### Calculated band gap, effective electron mass and effective hole mass of crystals of space group Imm2

Below, 11 crystals of space group Imm2 are compared by their band gap, effective electron mass and effective hole mass. Every entry is a calculated result, obtained with PBEsol+D3(BJ) in GPAW 26.7.0. The crystal structures had been relaxed with PBEsol before these calculations.

| crystal | band gap (eV) | electron mass (mₑ) | hole mass (mₑ) |
|---|---|---|---|
| AlGaInAs3 | 0.5 | 0.038 | 0.09 |
| AlGa2SbAs2 | 0.4 | 0.040 | 0.09 |
| Cd3Te2Se | 0.5 | 0.049 | 0.12 |
| GaIn4P5 | 0.7 | 0.059 | 0.14 |
| Ga2InAsP2 | 0.7 | 0.061 | 0.14 |
| MgCd2Te3 | 1.2 | 0.099 | 0.23 |
| B3SbAsP | 0.4 | 0.333 | 0.24 |
| MgCd2Se3 | 1.1 | 0.105 | 0.28 |
| AlGaInN3 | 1.2 | 0.153 | 0.38 |
| MgCd2S3 | 1.7 | 0.172 | 0.43 |
| Ge2N2O | 2.7 | 0.333 | 1.35 |

Where the effective electron mass is larger, the effective hole mass is mostly larger too. The tendency does not hold for B3SbAsP and AlGaInN3. Of the two, B3SbAsP has the larger effective electron mass, at 0.333 mₑ compared with 0.153 mₑ. Its effective hole mass, however, is smaller: 0.24 mₑ compared with 0.38 mₑ.